The table below lists the maximum zone-centre phonon frequency without LO shift and mean nearest-neighbour distance of 8 crystals that contain tungsten, all calculated with PBE+D3(BJ) in VASP.

| crystal | structure | max. phonon at Γ, no LO shift (cm⁻¹) | mean nearest-neighbour distance (Å) |
|---|---|---|---|
| CrWSe2S2 | P3m1 | 455.4 | 2.39 |
| W2Mo2SeS7 | P3m1 | 465.3 | 2.41 |
| WMoTeSe3 | P3m1 | 343.0 | 2.57 |
| WMo3S8 | P-6m2 | 468.9 | 2.40 |
| WSeS | P-3m1 | 420.7 | 2.45 |
| WTeS | P-6m2 | 402.8 | 2.57 |
| W2SeS3 | Pmm2 | 429.7 | 2.43 |
| Cu2WS4 | P-42m | 449.7 | 2.26 |

As a rule, a larger mean nearest-neighbour distance goes along with a lower maximum zone-centre phonon frequency without LO shift in this table, though it doesn't hold for every pair. W2Mo2SeS7 doesn't fit that tendency. Its mean nearest-neighbour distance is larger than that of Cu2WS4 (2.41 Å against 2.26 Å), yet its maximum zone-centre phonon frequency without LO shift is higher (465.3 cm⁻¹ against 449.7 cm⁻¹).